Listed here are 14 films with (11-20) faces together with their ionisation energy, minimum direct gap and electron affinity, as calculated in CP2K at the PBE+D3(BJ) level. These calculations start from structures that had already been relaxed with PBE.

```
crystal          crystal structure                   film  ionisation energy (eV)  minimum direct gap (eV)  electron affinity (eV)
KSbO3(11-20)                   R-3                 11.0 Å                    6.12                     2.20                   3.921
In2TeC(11-20)                  R3m                  4.0 Å                    5.01                     1.25                   3.965
SnC(11-20)                wurtzite        3.6 Å, H-capped                    5.44                     4.17                   1.637
In2BAs3(11-20)                P3m1                  4.1 Å                    5.28                     1.48                   3.815
GaAlAs2(11-20)                 R3m                  8.1 Å                    5.15                     1.39                   4.037
GaInAsN(11-20)                 R3m                  7.4 Å                    4.58                     0.46                   4.370
In2BSb2P(11-20)               P3m1                  4.2 Å                    5.01                     1.29                   3.834
AlGaPN(11-20)                  R3m                  3.5 Å                    5.86                     2.66                   3.398
BaMgC2O6(11-20)               R-3m                  5.1 Å                    6.34                     3.93                   2.413
ZnHgS2(11-20)                  R3m                  8.1 Å                    5.94                     1.36                   4.574
ZnHgSe2(11-20)                P3m1                  6.3 Å                    5.74                     1.46                   4.276
Al3B3PN5(11-20)                  –  9 Å, P at the surface                    5.30                     1.90                   3.591
LiCl(11-20)               wurtzite                 13.7 Å                    7.74                     5.83                   1.907
AlInO3(11-20)                  R3c                 10.4 Å                    6.73                     1.70                   5.025
```

The largest electron affinity here belongs to AlInO3(11-20) (5.025 eV), and the smallest to SnC(11-20) (1.637 eV). On the whole, the electron affinity tends to be smaller where the minimum direct gap is larger.

AlInO3(11-20) and In2TeC(11-20) run against this trend. The minimum direct gap of AlInO3(11-20) is larger (1.70 eV versus 1.25 eV), while its electron affinity is larger (5.025 eV versus 3.965 eV). The 3 crystals that contain carbon have a mean electron affinity of 2.672 eV. For the remainder the mean is 3.886 eV.